Calculated effective hole mass, minimum direct gap and mean nearest-neighbour distance of crystals that contain hafnium

This table gives the effective hole mass, minimum direct gap and mean nearest-neighbour distance of 10 crystals that contain hafnium as calculated with r2SCAN in VASP 6.6.1. The column of mean atomic mass comes from the formula, not from the calculations.

| crystal | structure | hole mass (mₑ) | mean atomic mass (u) | minimum direct gap (eV) | mean nearest-neighbour distance (Å) |
|---|---|---|---|---|---|
| HfTi2SiO8 | Immm | 1.74 | 35.86 | 2.3 | 1.87 |
| Hf3TiO8 | I-42m | 1.63 | 59.28 | 4.0 | 1.97 |
| HfSi3O8 | P2/m | 1.60 | 32.56 | 2.4 | 1.81 |
| HfSiO4 | P321 | 1.54 | 45.10 | 5.1 | 1.74 |
| HfTiAl4O10 | Amm2 | 1.07 | 30.89 | 3.7 | 1.86 |
| HfSnS4 | P-4m2 | 0.75 | 70.91 | 1.5 | 2.55 |
| ZrHfO4 | R-3m | 0.71 | 55.62 | 4.1 | 2.18 |
| CaHfN2 | I4_1/amd | 0.60 | 61.65 | 0.5 | 2.21 |
| Hf3SnPb2O9 | P-3m1 | 0.50 | 80.84 | 2.6 | 2.21 |
| Hf2N2O | P-3m1 | 0.35 | 80.20 | 2.6 | 2.15 |

In the mean nearest-neighbour distance column, the top value is found for HfSnS4 and the bottom value for HfSiO4, 2.55 Å and 1.74 Å respectively. As a rule, where the mean nearest-neighbour distance is larger, the mean atomic mass is higher too.

The tendency does not hold for HfTiAl4O10 compared with HfSiO4. With 1.86 Å its mean nearest-neighbour distance is larger than the 1.74 Å of HfSiO4, while its mean atomic mass of 30.89 u is lower than 45.10 u. A further exception is CaHfN2: its mean nearest-neighbour distance of 2.21 Å is larger than that of Hf2N2O (2.15 Å), yet its mean atomic mass of 61.65 u is lower than that of Hf2N2O, which is 80.20 u.